Table of elastic constant C11, elastic constant C12 and formation energy for crystals that contain copper

For 10 crystals that contain copper, elastic constant C11, elastic constant C12 and formation energy were computed with PBEsol, using the unnamed code, and are collected below.

| crystal | C11 (GPa) | C12 (GPa) | formation energy (eV/atom) |
|---|---|---|---|
| Cu2GeSnO6 (R3) | 301.74 | 170 | -1.1567 |
| SrCu2SiS4 (I-42m) | 118.29 | 78 | -0.9251 |
| Na2LiCuTe2 (P-6m2) | 84.62 | 32 | -0.6796 |
| Ta2Al3Cu (R-3m) | 333.74 | 78 | -0.3598 |
| TaAlCoCu (P4mm) | 269.65 | 153 | -0.2689 |
| CuPd (CsCl type) | 208.84 | 173 | -0.1046 |
| TiCu (P4/mmm) | 141.45 | 139 | -0.0630 |
| TiCuAg2 (P3m1) | 163.60 | 116 | 0.0773 |
| CuAgSn (R3m) | 103.91 | 76 | 0.1566 |
| Cu2AgIr (I-4m2) | 199.17 | 213 | 0.3288 |

The highest formation energy in the table belongs to Cu2AgIr (0.3288 eV/atom), the lowest formation energy to Cu2GeSnO6 (-1.1567 eV/atom). For this set, elastic constant C12 shows no obvious dependence on formation energy.